Crystals that contain tungsten: maximum zone-centre phonon frequency without LO shift, minimum optical phonon frequency and mean nearest-neighbour distance

We calculated the maximum zone-centre phonon frequency without LO shift, minimum optical phonon frequency and mean nearest-neighbour distance of 12 crystals that contain tungsten with PET-OMat-S. The runs were done in UPET. The table shows the results. The calculations do not give the mean atomic mass. The formula does.

| crystal | max. phonon at Γ, no LO shift (cm⁻¹) | mean atomic mass (u) | min. optical phonon at Γ (cm⁻¹) | mean nearest-neighbour distance (Å) |
|---|---|---|---|---|
| W3SeO12 (P4) | 1029.8 | 51.4 | -60 | 1.86 |
| WMoO6 (Pmma) | 992.9 | 47.0 | -280 | 1.84 |
| Hf3WO8 (C222) | 792.2 | 70.6 | 107 | 2.06 |
| W2MoC3 (P-6m2) | 722.9 | 83.3 | 139 | 2.21 |
| Ta3WN4 (P2/m) | 574.1 | 97.8 | 75 | 2.23 |
| WSi2 (P4/mmm) | 488.3 | 80.0 | 200 | 2.43 |
| Ti3Al6Ni2W (P2/m) | 374.6 | 50.6 | 72 | 2.57 |
| WMoSi (P3m1) | 370.0 | 102.6 | 64 | 2.62 |
| AlW3 (Pm-3n) | 342.2 | 144.6 | 113 | 2.58 |
| Ta2WGe3 (Cmcm) | 273.1 | 127.3 | -85 | 2.59 |
| TaW5Mo2 (I4/mmm) | 250.0 | 161.5 | 112 | 2.77 |
| NiW (Pmma) | 244.1 | 121.3 | 57 | 2.61 |

The largest value of the mean nearest-neighbour distance is 2.77 Å, for TaW5Mo2. The smallest is 1.84 Å, for WMoO6. The maximum zone-centre phonon frequency without LO shift and the mean nearest-neighbour distance tend to move in opposite directions. A higher maximum zone-centre phonon frequency without LO shift mostly goes with a smaller mean nearest-neighbour distance. The tendency does not hold for WMoSi and Ta2WGe3. The maximum zone-centre phonon frequency without LO shift of WMoSi is higher (370.0 cm⁻¹, against 273.1 cm⁻¹ for Ta2WGe3). Its mean nearest-neighbour distance is larger (2.62 Å, against 2.59 Å). Negative entries in the phonon table are imaginary frequencies. Where one appears, the structure is not stable in this form.